For 10 platinum-doped crystals, the change in volume per atom, density of states near the Fermi level and distance to the site's neighbours were calculated with HISS. The calculations were done in the unnamed plane-wave code. The table shows the results.

```
crystal	crystal structure	defect	change in volume (%)	DOS within 0.4 eV of the Fermi level (states/eV per atom)	mean distance to neighbours (Å)
TiCo2	cubic Laves	Pt-doped, cell of 24 atoms	2.74	0.8	2.448
Ir3Mo	P6_3/mmc	Pt-doped, cell of 24 atoms	0.33	0.5	2.724
Ni4W	I4/m	Pt-doped, cell of 30 atoms	1.66	0.5	2.571
PdTe2	CdI2 type	Pt-doped, cell of 27 atoms	0.41	0.3	2.670
TiN	rock salt	Pt-doped, cell of 54 atoms	1.36	0.3	2.303
CuSn	NiAs type	Pt-doped, cell of 32 atoms	0.40	0.3	2.683
CaAl8Au4Si	P4mm	Pt-doped, cell of 28 atoms	-0.55	0.2	2.496
AlPd	P2_13	Pt-doped, cell of 32 atoms	-0.03	0.2	2.779
Cu3Au	Cu3Au type	Pt-doped, cell of 32 atoms	-0.90	0.2	2.634
In7Pd3	Im-3m	Pt-doped, cell of 40 atoms	-0.05	0.2	2.791
```

Most crystals with a higher density of states near the Fermi level also show a larger change in volume per atom. This does not have to hold for every pair. One exception can be seen when Pt-doped Ir3Mo is compared with Pt-doped TiN. Pt-doped Ir3Mo has the higher density of states near the Fermi level, 0.5 states/eV per atom against 0.3 states/eV per atom. But its change in volume per atom is smaller, 0.33 % against 1.36 %.